Table of lattice parameter a, density, density of states near the Fermi level and Fermi velocity for crystals with the half-Heusler structure

For 11 crystals with the half-Heusler structure, the table gives the lattice parameter a, density, density of states near the Fermi level and Fermi velocity as calculated with r2SCAN in GPAW.

| crystal | a (Å) | density (g/cm³) | DOS within 0.2 eV of the Fermi level (states/eV per atom) | mean Fermi velocity (×10⁵ m/s) |
|---|---|---|---|---|
| VNiSi | 5.4591 | 5.623 | 1.1 | 1.453 |
| NiPdSi | 5.5624 | 7.456 | 0.6 | 7.211 |
| NiMoSi | 5.5821 | 6.978 | 0.4 | 1.730 |
| HfCoSi | 5.7673 | 9.193 | 0.9 | 2.300 |
| PtMoSi | 5.8955 | 10.345 | 1.3 | 2.407 |
| PdMoSi | 5.9095 | 7.417 | 0.4 | 1.919 |
| InCuPt | 5.9592 | 11.721 | 0.4 | 10.069 |
| AlAgGe | 6.1539 | 5.913 | 0.2 | 8.009 |
| ZnAuAs | 6.1627 | 9.571 | 0.2 | 7.907 |
| CdCuSb | 6.3091 | 7.875 | 0.3 | 8.362 |
| MgCuBi | 6.3618 | 7.657 | 0.2 | 7.631 |

The lattice parameter a of PtMoSi (5.8955 Å) is close to that of PdMoSi (5.9095 Å), while their densities of states near the Fermi level differ clearly: 1.3 states/eV per atom against 0.4 states/eV per atom. Most crystals that have a larger lattice parameter a show a lower density of states near the Fermi level. One departure is seen for PtMoSi, whose lattice parameter a of 5.8955 Å is larger than the 5.5624 Å of NiPdSi, while its density of states near the Fermi level of 1.3 states/eV per atom is higher than the 0.6 states/eV per atom of NiPdSi. CdCuSb and AlAgGe likewise go against it. With 6.3091 Å, CdCuSb has a larger lattice parameter a than AlAgGe with 6.1539 Å, yet the density of states near the Fermi level of CdCuSb (0.3 states/eV per atom) is higher than that of AlAgGe (0.2 states/eV per atom). Averaging the density of states near the Fermi level gives 0.8 states/eV per atom over the 6 crystals that contain silicon and 0.3 states/eV per atom over the others.